This table gives 9 films with (110) faces and their mean nearest-neighbour distance and surface energy. All values come from SevenNet-l3i5+D3(BJ) calculations run in SevenNet.

```
crystal       crystal structure    film  mean nearest-neighbour distance (Å)  surface energy (J/m²)
RbBr(110)             rock salt   9.9 Å                                 3.43                    0.3
CsRbClF(110)               P4mm   9.5 Å                                 2.86                    0.2
CdTe(110)           zinc blende   9.3 Å                                 2.79                    0.3
ZrPtSn(110)        half-Heusler  11.3 Å                                 2.71                    1.7
InAs(110)           zinc blende   4.3 Å                                 2.64                    0.6
GaAs(110)           zinc blende   6.0 Å                                 2.44                    0.8
MgSiAs2(110)              I-42d  10.5 Å                                 2.40                    0.9
TaRhO4(110)              I4_1md   9.5 Å                                 1.94                    1.5
AlN(110)            zinc blende  12.4 Å                                 1.86                    2.7
```

- The surface energy and the mean nearest-neighbour distance tend to move in opposite directions. A higher surface energy usually goes with a smaller mean nearest-neighbour distance.
- The tendency does not hold for ZrPtSn(110) and GaAs(110). The surface energy of ZrPtSn(110) is higher: 1.7 J/m² against 0.8 J/m². But its mean nearest-neighbour distance is larger: 2.71 Å against 2.44 Å.
- RbBr(110) has the largest mean nearest-neighbour distance in the table (3.43 Å). The smallest belongs to AlN(110) (1.86 Å).